Computed values for crystals of space group P-6m2: minimum optical phonon frequency, maximum zone-centre phonon frequency without LO shift, Young's modulus and bulk modulus

For 13 crystals of space group P-6m2, the minimum optical phonon frequency, maximum zone-centre phonon frequency without LO shift, Young's modulus and bulk modulus were calculated with MACE-MPA-0 using MACE, and the results are collected in the following table.

| crystal | min. optical phonon at Γ (cm⁻¹) | max. phonon at Γ, no LO shift (cm⁻¹) | Young's modulus (GPa) | bulk modulus (GPa) |
|---|---|---|---|---|
| Nb2SeS | 122.38 | 334 | 221 | 184.9 |
| CaMg4Zr | 74.19 | 305 | 49 | 40.3 |
| Zr3Mn3Sn2 | 24.31 | 154 | 47 | 65.3 |
| Lu2Se2S | 20.73 | 353 | 55 | 60.5 |
| Sc4GaIn | 79.98 | 236 | 102 | 68.1 |
| AuPd2Sn | 63.35 | 179 | 46 | 83.0 |
| YAgO2 | 63.67 | 396 | 54 | 107.1 |
| Tl3I2Br | 17.66 | 119 | 14 | 13.7 |
| Zn4Bi3Sb | 27.83 | 167 | 25 | 50.0 |
| CuRu5 | 74.47 | 224 | 375 | 278.4 |
| Sc2ZnSiO6 | −103.60 | 1008 | 91 | 109.3 |
| Ni3Cu3Sn2 | 84.47 | 212 | 132 | 129.2 |
| BaCaO2 | 102.33 | 429 | 45 | 80.3 |

As a rule, though not without exceptions, the crystals whose bulk modulus is higher are also those whose Young's modulus is higher. A case that does not fit is that of AuPd2Sn and Lu2Se2S. The bulk modulus is 83.0 GPa for AuPd2Sn and 60.5 GPa for Lu2Se2S, and the Young's modulus is 46 GPa and 55 GPa, so the crystal with the higher bulk modulus here has the lower Young's modulus. Among the crystals in the table, CuRu5 has the highest bulk modulus, at 278.4 GPa, and Tl3I2Br the lowest, at 13.7 GPa. By convention, the table gives imaginary phonon frequencies as negative values. When a structure has an imaginary frequency, it is not stable in that form.